**Calculated band gaps of crystals of space group P2/m that contain oxygen**

The band gaps given here for 10 crystals of space group P2/m that contain oxygen are calculated values, obtained with r2SCAN in GPAW 26.7.0. No calculation is involved in the mean atomic mass, which is given by the formula of each crystal.

| crystal | band gap (eV) | mean atomic mass (u) |
|---|---|---|
| HfGe4SnO8 | 1.873 | 51 |
| Nb3WO8 | 0.000 | 49 |
| HfTiRu2O8 | 0.000 | 46 |
| HfGe3O8 | 2.199 | 44 |
| Ca5CdO6 | 3.617 | 34 |
| TiGe3O8 | 1.817 | 33 |
| HfSi3O8 | 2.384 | 33 |
| Ca5ZnO6 | 3.983 | 30 |
| Si3GeO8 | 4.826 | 24 |
| Mg5ZnO6 | 4.500 | 24 |

The 4 crystals that contain hafnium have a mean band gap of 1.614 eV, against 3.124 eV for the remaining ones. Crystals with a higher mean atomic mass tend to have a smaller band gap. One departure is seen for HfGe4SnO8, whose mean atomic mass of 51 u is higher than the 46 u of HfTiRu2O8, while its band gap of 1.873 eV is larger than the 0.000 eV of HfTiRu2O8.